## Calculated band gap, mean nearest-neighbour distance and lattice parameter c for crystals of space group Cc that contain nitrogen

Below are 8 crystals of space group Cc that contain nitrogen with their band gap, mean nearest-neighbour distance and lattice parameter c, each calculated with PBE using CP2K. The calculations say nothing about whether all of these crystals can be made. Some have been described only on paper.

| crystal | band gap (eV) | mean nearest-neighbour distance (Å) | c (Å) |
|---|---|---|---|
| LaPd3I2N2 | 0.00 | 2.240 | 5.9592 |
| Ge2SiN4 | 2.28 | 1.796 | 5.8493 |
| TiGeN2O | 2.48 | 1.818 | 5.3088 |
| Hf2SiN4 | 2.33 | 1.878 | 5.7436 |
| TiMoN2 | 0.00 | 2.148 | 5.5718 |
| AlGaInN3 | 1.19 | 1.959 | 5.7212 |
| YPd3I2N2 | 0.00 | 2.223 | 5.9486 |
| YAlGaN3 | 2.48 | 1.973 | 5.2336 |

The largest lattice parameter c belongs to LaPd3I2N2, the smallest to YAlGaN3. Band gap and lattice parameter c mostly move in opposite directions here. Ge2SiN4 runs against this: its band gap is larger than that of TiMoN2 (2.28 eV against 0.00 eV), but its lattice parameter c is larger (5.8493 Å against 5.5718 Å).